We calculate the volume per atom and minimum direct gap of 11 crystals that contain cadmium. We use revPBE+D3(BJ) and run the calculations in SIESTA 5.4.2. The table below shows the results. We list the mean atomic mass for comparison. It comes from the formula, not from the calculations.

```json
[
  {"crystal": "Mg3CdSe4 (P-43m)", "mean atomic mass (u)": 62.65, "volume per atom (Å³)": 26.43, "minimum direct gap (eV)": 2.385},
  {"crystal": "Cd3Se2S (I-4m2)", "mean atomic mass (u)": 87.87, "volume per atom (Å³)": 27.58, "minimum direct gap (eV)": 0.970},
  {"crystal": "CdTe (wurtzite)", "mean atomic mass (u)": 120.00, "volume per atom (Å³)": 34.43, "minimum direct gap (eV)": 0.991},
  {"crystal": "MgCd2Te2Se (P3m1)", "mean atomic mass (u)": 97.22, "volume per atom (Å³)": 31.31, "minimum direct gap (eV)": 0.775},
  {"crystal": "CdS (zinc blende)", "mean atomic mass (u)": 72.23, "volume per atom (Å³)": 25.17, "minimum direct gap (eV)": 1.427},
  {"crystal": "CdSe (wurtzite)", "mean atomic mass (u)": 95.69, "volume per atom (Å³)": 28.59, "minimum direct gap (eV)": 0.897},
  {"crystal": "Mg3CdS4 (P-43m)", "mean atomic mass (u)": 39.20, "volume per atom (Å³)": 22.83, "minimum direct gap (eV)": 3.089},
  {"crystal": "CdSe (zinc blende)", "mean atomic mass (u)": 95.69, "volume per atom (Å³)": 28.86, "minimum direct gap (eV)": 0.825},
  {"crystal": "CdTe (zinc blende)", "mean atomic mass (u)": 120.00, "volume per atom (Å³)": 34.64, "minimum direct gap (eV)": 0.940},
  {"crystal": "CdS (wurtzite)", "mean atomic mass (u)": 72.23, "volume per atom (Å³)": 25.04, "minimum direct gap (eV)": 1.509},
  {"crystal": "Al2CdS4 (spinel)", "mean atomic mass (u)": 42.09, "volume per atom (Å³)": 19.09, "minimum direct gap (eV)": 2.685}
]
```

Al2CdS4 shows the smallest volume per atom, 19.09 Å³. CdTe (zinc blende) shows the largest, 34.64 Å³. As a rule, a larger volume per atom comes with a higher mean atomic mass. The rule is a tendency, not a law. CdS (wurtzite) has a volume per atom of 25.04 Å³ and a mean atomic mass of 72.23 u. Mg3CdSe4 has a larger volume per atom, 26.43 Å³. Its mean atomic mass, 62.65 u, is nonetheless lower. This pair goes against the trend. The mean volume per atom is 33.46 Å³ for the 3 crystals that contain tellurium and 25.45 Å³ for all others. Follow one element down its group: CdS (zinc blende) 25.17 Å³, CdSe (zinc blende) 28.86 Å³, CdTe (zinc blende) 34.64 Å³. The volume per atom rises at each step.